# Minimum direct gap, volume per atom and effective hole mass of crystals that contain selenium

This report covers 11 crystals that contain selenium. Their minimum direct gap, volume per atom and effective hole mass were obtained from r2SCAN+D3(BJ) calculations carried out with VASP 6.6.1. Unlike the other columns, the mean atomic mass needs no calculation. It follows from the formula.

| crystal | mean atomic mass (u) | minimum direct gap (eV) | volume per atom (Å³) | hole mass (mₑ) |
|---|---|---|---|---|
| Bi3SbTeSe3S2 (Cm) | 118 | 0.525 | 28.532 | 0.30 |
| In8Te2Se3S3 (Cm) | 94 | 0.826 | 30.045 | 0.26 |
| GaIn3Se3S (P3m1) | 85 | 0.939 | 27.426 | 0.27 |
| ZrSn3Se4S4 (P-3m1) | 74 | 1.359 | 24.544 | 0.58 |
| PtSnSe2S2 (P2/m) | 89 | 1.403 | 22.544 | 0.53 |
| Ga6Se5S (Cm) | 70 | 1.530 | 23.995 | 0.34 |
| W2Se3S (Cm) | 106 | 1.569 | 19.952 | 0.79 |
| WMo3Se2S6 (Cm) | 68 | 1.570 | 18.547 | 0.77 |
| W4SeS7 (Cm) | 87 | 1.681 | 18.294 | 0.67 |
| Al4Se3S (Cm) | 47 | 1.842 | 24.054 | 0.55 |
| Se2C (Pnma) | 57 | 2.466 | 29.170 | 1.14 |

Crystals with a larger effective hole mass tend to have a larger minimum direct gap as well, though this is not a strict rule. An example that breaks the trend is W2Se3S, which has a larger effective hole mass than Al4Se3S (0.79 mₑ and 0.55 mₑ) but a minimum direct gap that is smaller (1.569 eV and 1.842 eV).

For the 3 crystals that contain tungsten, the effective hole mass averages 0.74 mₑ, compared with 0.50 mₑ for all the others. In the effective hole mass column the two ends are Se2C and In8Te2Se3S3: Se2C has the largest effective hole mass with 1.14 mₑ, and In8Te2Se3S3 the smallest effective hole mass with 0.26 mₑ.

Not all of these crystals need be possible to make. Calculations like these cannot settle that, and some of the structures exist only on paper.